Crystals that contain sulfur: band gaps

Using evGW0@r2SCAN in VASP 6.6.1, we obtained the band gaps of 14 crystals that contain sulfur. The table shows them. The crystal structures were relaxed with r2SCAN+D3(BJ) beforehand. The mean atomic mass is not a calculated result. It follows from the formula.

| crystal | structure | band gap (eV) | mean atomic mass (u) |
|---|---|---|---|
| SO2 | Aea2 | 6.771 | 21.4 |
| AlPS4 | I222 | 4.671 | 31.0 |
| InPS4 | I222 | 3.945 | 45.7 |
| H5C9SClO | P-1 | 3.150 | 11.6 |
| SiS2 | CdI2 type | 2.609 | 30.7 |
| Sn3SeS5 | R3 | 2.404 | 66.2 |
| Hf3SeS5 | R3 | 2.141 | 86.1 |
| ZrHf4S10 | C2/m | 2.026 | 75.1 |
| ZrS2 | CdI2 type | 1.908 | 51.8 |
| Zr3SeS5 | R3 | 1.843 | 57.0 |
| Sn4TeS7 | P3m1 | 1.727 | 68.9 |
| WS2 | R3m | 1.481 | 82.7 |
| WMo3S8 | Imm2 | 1.427 | 60.7 |
| WMo3Se4S4 | Cm | 1.341 | 76.3 |

In most cases, a larger band gap goes with a lower mean atomic mass. Compare Hf3SeS5 with WMo3S8. The band gap of Hf3SeS5 is larger, at 2.141 eV against 1.427 eV. But its mean atomic mass is higher, at 86.1 u against 60.7 u.

Sn3SeS5 and ZrS2 form another counterexample. The band gap of Sn3SeS5 is larger (2.404 eV against 1.908 eV), while its mean atomic mass is higher (66.2 u against 51.8 u). The band gap is largest for SO2, at 6.771 eV, and smallest for WMo3Se4S4, at 1.341 eV.